LAMMPS 22 Jul 2025 was used with rigid-ion Morse to calculate the volume per atom and Debye temperature of the 20 crystals of three elements tabulated below.

| crystal | volume per atom (Å³) | elastic Debye temperature (K) |
|---|---|---|
| Ti3GeO8 (C2/m) | 10.192 | 831 |
| ScAl3O6 (R32) | 9.281 | 807 |
| MgTiO3 (cubic perovskite) | 11.068 | 793 |
| Mg4ZnO5 (R-3m) | 9.431 | 768 |
| Mg4ZnO5 (I4/mmm) | 9.434 | 768 |
| Al4GeO8 (C2/m) | 9.569 | 762 |
| Mg4Zn3O7 (Cm) | 9.322 | 711 |
| Sc2Ti2O7 (Fd-3m) | 11.090 | 662 |
| SiSn3O8 (P2) | 10.936 | 586 |
| Mg2SnO4 (Pbam) | 11.168 | 581 |
| Al2SnO5 (Pnma) | 11.355 | 568 |
| TiSiO4 (F-43m) | 20.018 | 520 |
| SiGeO4 (F-43m) | 18.863 | 518 |
| LiAlO2 (P4_12_12) | 10.020 | 442 |
| MgCoO2 (R3m) | 12.069 | 413 |
| Mg3Zn4O7 (R3m) | 11.847 | 409 |
| Mg2Zn3O5 (Imm2) | 11.839 | 407 |
| BaLi2O2 (I4_1/amd) | 16.267 | 302 |
| SnSiO4 (Fmmm) | 23.289 | 298 |
| Zr2GeO6 (C222) | 23.800 | 201 |

The largest volume per atom in the table belongs to Zr2GeO6 (23.800 Å³), and the smallest to ScAl3O6 (9.281 Å³). As a rule, though not without exception, a higher Debye temperature is accompanied by a smaller volume per atom in this set. One counter-example is Ti3GeO8, whose Debye temperature of 831 K is higher than the 711 K of Mg4Zn3O7. Even so, its volume per atom is larger, at 10.192 Å³ compared with 9.322 Å³. BaLi2O2 (302 K) and SnSiO4 (298 K) are almost matched in Debye temperature, yet their volume per atom differs noticeably, at 16.267 Å³ and 23.289 Å³ respectively. Of the crystals in the table, 4 contain silicon. Their mean volume per atom is 18.276 Å³, whereas the others average 11.735 Å³.